We calculated the substitution energy, distance to the site's neighbours and change in volume per atom for 10 iridium-doped crystals and collected the results in the table below. The method was PET-OMat-S, and the program was UPET.

```
crystal,crystal structure,defect,substitution energy (eV),mean distance to neighbours (Å),change in volume (%)
MgTa2O6,P4_2/mnm,"Ir-doped, cell of 36 atoms",8.42,1.993,-0.5
Si,diamond,"Ir-doped, cell of 54 atoms",0.67,2.324,0.0
CoP3,Im-3,"Ir-doped, cell of 32 atoms",-0.30,2.332,2.0
Co,hcp,"Ir-doped, cell of 36 atoms",0.07,2.529,1.3
GaSb,zinc blende,"Ir-doped, cell of 32 atoms",1.48,2.568,-0.6
TiAlCo2,Heusler,"Ir-doped, cell of 32 atoms",-0.72,2.584,1.4
Ga3CoCu,P3m1,"Ir-doped, cell of 30 atoms",-0.38,2.640,1.8
Al3CoNiPt,C2/m,"Ir-doped, cell of 24 atoms",0.08,2.734,-0.6
Zr2InPd2Sb,I-42d,"Ir-doped, cell of 24 atoms",-0.26,2.747,0.0
CuAg,R-3m,"Ir-doped, cell of 32 atoms",0.59,2.764,0.4
```

Next we compared the change in volume per atom with the substitution energy. Crystals with a larger change in volume per atom mostly had a lower substitution energy, though not in every case. Not all crystals followed this. Compared with Ir-doped Al3CoNiPt, Ir-doped Si had a larger change in volume per atom, 0.0 % against -0.6 %, and still a higher substitution energy, 0.67 eV against 0.08 eV. The 5 crystals that contain cobalt had a mean change in volume per atom of 1.2 %. For the other crystals the mean was -0.1 %. Each defect was neutral, and each defect energy was taken relative to the pure elements with which atoms were exchanged.